The following table gives the defect formation energy and maximum shift of a host atom of 11 point defects in crystals that contain phosphorus, as calculated with PBEsol in the unnamed plane-wave code.

```
crystal	crystal structure	defect	defect formation energy (eV)	max. shift of a host atom (Å)
AlP	NiAs type	P interstitial, cell of 49 atoms	2.1	1.52
WP2	C2/m	C interstitial, cell of 37 atoms	3.3	0.70
Ga2In6As7P	Pm	P interstitial, cell of 33 atoms	2.2	1.32
Al3In5Sb6P2	Pm	F interstitial, cell of 33 atoms	-2.7	0.20
RuP4	P-1	P vacancy (site 2 of 6), cell of 29 atoms	3.3	0.23
Cu2WP2Cl2	–	Cl vacancy, sheet, cell of 27 atoms	3.0	0.71
ZrVP	Pnma	V-on-P antisite, cell of 24 atoms	4.9	0.09
Al6PN5	P3m1	H interstitial, cell of 37 atoms	0.7	0.56
Al3InAs3P	Pm	Al-on-In antisite, cell of 32 atoms	-0.7	0.14
GaAlP2	R3m	Al vacancy, cell of 27 atoms	3.0	0.55
Ga2InAsP2	Imm2	P vacancy, cell of 29 atoms	3.0	0.95
```

Within this set of crystals, the defect formation energy and the maximum shift of a host atom showed no clear connection. Among these crystals, the V-on-P antisite in ZrVP had the smallest maximum shift of a host atom (0.09 Å) and the P interstitial in AlP the largest (1.52 Å).